# Sheets that contain selenium: calculated electron affinity and minimum direct gap

Listed below are 14 sheets that contain selenium together with their electron affinity and minimum direct gap. These values were obtained from LDA calculations in PySCF 2.15.1. Structural relaxation was carried out in advance with r2SCAN+D3(BJ), not with the method used for the values reported here.

```
crystal                      form  electron affinity (eV)  minimum direct gap (eV)
BiSb3Te3Se3          single layer                    4.84                      0.9
In2TeSe                  2 layers                    4.94                      0.8
ZrHf3Se8             single layer                    5.32                      0.5
WMoSe3S                  2 layers                    3.75                      1.6
Bi2TeSe2                 2 layers                    5.04                      0.7
AgSbP2Se6                2 layers                    4.54                      1.3
W2SeS3               single layer                    3.69                      1.8
Sb2Te2Se                 2 layers                    4.79                      0.4
WMoSe4               single layer                    3.78                      1.5
ZrPtSn2Se8               2 layers                    5.59                      0.4
BiSbSe3                  3 layers                    5.23                      0.3
WTeSe                    4 layers                    3.66                      1.3
GaSe         parallel, Se over Ga                    4.29                      1.4
WSeS                     4 layers                    3.53                      1.7
```

At 5.59 eV, the electron affinity of ZrPtSn2Se8 is the largest in this set. That of WSeS, at 3.53 eV, is the smallest. The minimum direct gap tends to decrease as the electron affinity increases. Crystals whose electron affinity is larger mostly show a smaller minimum direct gap.

One exception is Bi2TeSe2, compared with Sb2Te2Se. Although the electron affinity of Bi2TeSe2 is larger (5.04 eV against 4.79 eV), its minimum direct gap (0.7 eV) is larger than that of Sb2Te2Se (0.4 eV). Another case of this kind is found in WMoSe4 and WTeSe. The electron affinity of WMoSe4, 3.78 eV, is larger than that of WTeSe, 3.66 eV. Nevertheless, the minimum direct gap of WMoSe4 (1.5 eV) is larger than that of WTeSe (1.3 eV). The 5 crystals that contain tungsten have a mean electron affinity of 3.68 eV, compared with 4.95 eV for the remaining crystals.